Recorded below are the gap between filled and empty levels and substitution energy of 10 point defects in crystals that contain sulfur. Every value was calculated with PBEsol using GPAW.

| crystal | crystal structure | defect | gap between filled and empty levels (eV) | substitution energy (eV) |
|---|---|---|---|---|
| Ge6Te5S | P1 | C-doped, cell of 24 atoms | 0.142 | 4.1 |
| CdHgSeS | P3m1 | I-doped, cell of 36 atoms | 0.000 | 0.2 |
| Cd6Se5S | P3m1 | Te-doped, cell of 36 atoms | 0.485 | 0.5 |
| ZnGa2S4 | I-4 | Sb-doped, cell of 35 atoms | 0.231 | 3.5 |
| Cd4Hg2SeS5 | P3m1 | Al-doped, cell of 36 atoms | 0.000 | -1.1 |
| ZrSiS | Cmme | P-doped, +1.6% biaxial strain in the (110) plane, cell of 24 atoms | 0.000 | 1.1 |
| Cu2ZnSnS4 | I-42m | Bi-doped, cell of 32 atoms | 0.000 | 1.1 |
| Cs2S3 | Cmc2_1 | Se-doped, cell of 30 atoms | 1.251 | 0.1 |
| Al2CS | R3m | P-doped, cell of 28 atoms | 0.000 | -0.9 |
| SiGeS4 | I-4 | Cl-doped, cell of 30 atoms | 0.291 | 0.4 |

Ordering the crystals by gap between filled and empty levels does not bring the substitution energy into any recognisable order. Each defect is neutral, and its energy is referred to the pure elements as the source or sink of atoms.